Computed density, band gap and volume per atom for crystals that contain fluorine

Below are 8 crystals that contain fluorine. The density, band gap and volume per atom shown for them are PBE results from the unnamed code. The mean atomic mass is not a calculated result. It follows directly from the formula.

| crystal | structure | mean atomic mass (u) | density (g/cm³) | band gap (eV) | volume per atom (Å³) |
|---|---|---|---|---|---|
| Ca6F | Fm-3m | 37.07 | 1.47 | 0.0 | 41.9 |
| TiCl2F | P4/mmm | 34.44 | 2.35 | 0.0 | 24.3 |
| SiF | Pmmn | 23.54 | 1.79 | 0.5 | 21.9 |
| MnF2 | P-3m1 | 30.98 | 3.12 | 1.9 | 16.5 |
| Zn3F | P4/mmm | 53.78 | 5.66 | 0.0 | 15.8 |
| Ta2F | CdI2 type | 126.97 | 13.82 | 0.0 | 15.3 |
| LiSnF3 | R3m | 36.53 | 4.14 | 3.9 | 14.6 |
| Na4HF3 | Pmmm | 18.75 | 2.35 | 4.1 | 13.2 |

Compare Ca6F and LiSnF3. Their mean atomic mass is nearly the same, 37.07 u and 36.53 u. Their band gap is clearly different, 0.0 eV and 3.9 eV. Put the mean atomic mass next to the band gap. Where the mean atomic mass is higher, the band gap is mostly smaller. Compare LiSnF3 with SiF. The mean atomic mass is 36.53 u for LiSnF3 and 23.54 u for SiF. The band gap is 3.9 eV for LiSnF3 and 0.5 eV for SiF. So here the trend breaks, since the band gap of LiSnF3 is larger.